**Tabulated shear modulus, volume per atom and maximum zone-centre phonon frequency without LO shift for crystals that contain gallium**

The table below lists the shear modulus, volume per atom and maximum zone-centre phonon frequency without LO shift of 11 crystals that contain gallium. All values were calculated with SevenNet-l3i5 using SevenNet.

| crystal | structure | shear modulus (GPa) | volume per atom (Å³) | max. phonon at Γ, no LO shift (cm⁻¹) |
|---|---|---|---|---|
| Al5GaWO12 | P1 | 90 | 9.54 | 847 |
| Sr2NbGaO6 | P4/mmm | 86 | 12.98 | 730 |
| Sc2GaInO6 | R3 | 68 | 11.81 | 612 |
| NbGaO4 | P2/c | 62 | 11.09 | 775 |
| GaBiTeO6 | P312 | 57 | 13.27 | 667 |
| AlGaPN | Pmc2_1 | 34 | 15.21 | 566 |
| Ga4SbP3 | Amm2 | 34 | 22.76 | 326 |
| Zn3GaNi3Sb | Amm2 | 23 | 14.10 | 240 |
| GaCuO2 | P3m1 | 22 | 12.30 | 614 |
| GaSbTe3 | Cc | 5 | 35.99 | 190 |
| Ca3Ga | Fm-3m | 3 | 30.01 | 176 |

At one end of the range lies Al5GaWO12, with a maximum zone-centre phonon frequency without LO shift of 847 cm⁻¹, and at the other end lies Ca3Ga, with a maximum zone-centre phonon frequency without LO shift of 176 cm⁻¹. The volume per atom tends to be smaller where the maximum zone-centre phonon frequency without LO shift is higher. An exception is provided by Sr2NbGaO6 and Sc2GaInO6. The maximum zone-centre phonon frequency without LO shift is higher for Sr2NbGaO6, at 730 cm⁻¹ compared with 612 cm⁻¹, yet the volume per atom of Sr2NbGaO6 is larger, at 12.98 Å³ compared with 11.81 Å³.